# Calculated minimum direct gap, mean nearest-neighbour distance and formation energy for crystals of space group Fm-3m

What this table holds is the minimum direct gap, mean nearest-neighbour distance and formation energy of 11 crystals of space group Fm-3m. None of it is measured: every value comes from r2SCAN+D3(BJ)-ATM calculations run in the unnamed code.

| crystal | minimum direct gap (eV) | mean nearest-neighbour distance (Å) | formation energy (eV/atom) |
|---|---|---|---|
| Cs2PtBr6 | 1.56 | 2.78 | −1.4214 |
| Ba2TaBiO6 | 2.98 | 2.23 | −2.7923 |
| NaLaZr2O6 | 3.13 | 2.23 | −3.3612 |
| Sr2ScNbO6 | 3.29 | 2.16 | −3.4457 |
| Sr2NbAlO6 | 3.51 | 2.08 | −3.3395 |
| Sr2LaNbO6 | 3.64 | 2.22 | −3.1809 |
| Sr2NbGaO6 | 3.83 | 2.13 | −3.0163 |
| Ba2TaAlO6 | 4.15 | 2.14 | −3.3448 |
| Sr2NbInO6 | 4.22 | 2.17 | −2.8989 |
| Cs2SiF6 | 8.18 | 2.02 | −3.4528 |
| K2NaAlF6 | 8.28 | 2.06 | −3.5029 |

Cs2PtBr6 comes out with the largest mean nearest-neighbour distance in the table, 2.78 Å, while Cs2SiF6 has the smallest, 2.02 Å. If you sort by mean nearest-neighbour distance, the minimum direct gaps tend to drop as you go, so a larger mean nearest-neighbour distance mostly goes with a smaller minimum direct gap. Compare Sr2NbInO6 with Sr2NbAlO6. The mean nearest-neighbour distance is larger for Sr2NbInO6 (2.17 Å against 2.08 Å), but the minimum direct gap of Sr2NbInO6 is larger (4.22 eV against 3.51 eV). We see the same kind of exception again with Sr2LaNbO6 and Sr2ScNbO6. Here Sr2LaNbO6 has the larger mean nearest-neighbour distance, 2.22 Å against 2.16 Å for Sr2ScNbO6, so you might expect its minimum direct gap to follow, but the minimum direct gap of Sr2LaNbO6 is larger, at 3.64 eV compared with 3.29 eV. For Sr2NbAlO6 and K2NaAlF6 the mean nearest-neighbour distance barely differs (2.08 Å, 2.06 Å), whereas the minimum direct gap clearly does (3.51 eV, 8.28 eV).